Bulk modulus, lattice parameter a and elastic constant C11 of crystals with the cubic perovskite structure: calculated values

In the table, calculated values of the bulk modulus, lattice parameter a and elastic constant C11 are given for 10 crystals with the cubic perovskite structure. The calculations were performed with VASP at the r2SCAN level.

```
crystal  bulk modulus (GPa)  a (Å)  C11 (GPa)
RbPbBr3               21.87   5.92       52.6
CsGeCl3               30.91   5.27       64.1
KCaF3                 55.41   4.42      128.8
KCdF3                 66.46   4.40      131.8
AlGaO3               193.76   3.62      300.9
AlInO3               208.85   3.67      326.0
LaAlO3               213.41   3.78      352.6
SrNbO3               189.84   4.04      374.1
CaSiO3               243.64   3.57      390.9
SrWO3                211.81   3.99      411.8
```

Among the crystals listed, the lattice parameter a is largest for RbPbBr3, at 5.92 Å, and smallest for CaSiO3, at 3.57 Å. The lattice parameter a and the bulk modulus are found to change in opposite directions in most cases. LaAlO3 goes against this: its lattice parameter a is larger than that of AlGaO3 (3.78 Å against 3.62 Å), yet its bulk modulus is higher (213.41 GPa against 193.76 GPa). The 6 crystals that contain oxygen have a mean lattice parameter a of 3.78 Å, while the mean for the others is 5.00 Å.